The minimum direct gaps of crystals that contain indium

Calculations with r2SCAN in GPAW give the minimum direct gaps of the 9 crystals that contain indium collected in the table. The calculations use structures that had previously been relaxed with PBEsol. The mean atomic mass is not a result of the calculations. It follows directly from the chemical formula.

```
crystal    structure  mean atomic mass (u)  minimum direct gap (eV)
Ga2InN3        P-3m1                    49                      1.9
AlIn2As3        P3m1                    80                      0.7
GaInO3          C2/m                    47                      2.4
InCl            Cmcm                    75                      1.3
ScInAu2S4     P222_1                    85                      1.5
NaInBrCl        P4mm                    63                      3.0
In3SbP2        I-4m2                    88                      0.3
Y2GaInO6       P-6m2                    46                      3.2
YGa2InO6          R3                    44                      3.3
```

Crystals with a larger minimum direct gap mostly have a lower mean atomic mass. The tendency has exceptions. One is ScInAu2S4, which has a larger minimum direct gap than AlIn2As3 (1.5 eV against 0.7 eV) but a mean atomic mass of 85 u, higher than the 80 u of AlIn2As3. No crystal in the table exceeds YGa2InO6 in minimum direct gap, which reaches 3.3 eV there, and none falls below In3SbP2, at 0.3 eV.